Table of density and volume per atom for crystals of three elements

This table gives 8 crystals of three elements with their density and volume per atom, calculated in VASP with PBEsol. Mean atomic mass is taken from the formula alone.

```
crystal   structure  density (g/cm³)  volume per atom (Å³)  mean atomic mass (u)
LaYH6        P4/mmm              5.0                  9.66                 29.23
HfSiO4        P-4m2              7.6                  9.84                 45.10
ZrTi7C8       Fm-3m              5.3                 10.28                 32.65
LiNbO3          R3c              4.7                 10.48                 29.57
K2AuH3         R-3m              5.2                 14.67                 46.37
Ge2PbP2          Cc              6.0                 22.89                 82.88
HfTeSe         P3m1              7.9                 26.84                128.35
BaBe2Te3       Cmmm              5.4                 27.45                 89.69
```

Density spans from 4.7 g/cm³ for LiNbO3 to 7.9 g/cm³ for HfTeSe. Crystals with a higher density mostly have a higher mean atomic mass, with some exceptions. HfSiO4 and BaBe2Te3 go against this: HfSiO4 has the higher density (7.6 g/cm³ against 5.4 g/cm³) but the lower mean atomic mass (45.10 u against 89.69 u). Although its atoms are heavier, BaBe2Te3 is less dense than HfSiO4. The reason is its larger volume per atom, 27.45 Å³ against 9.84 Å³.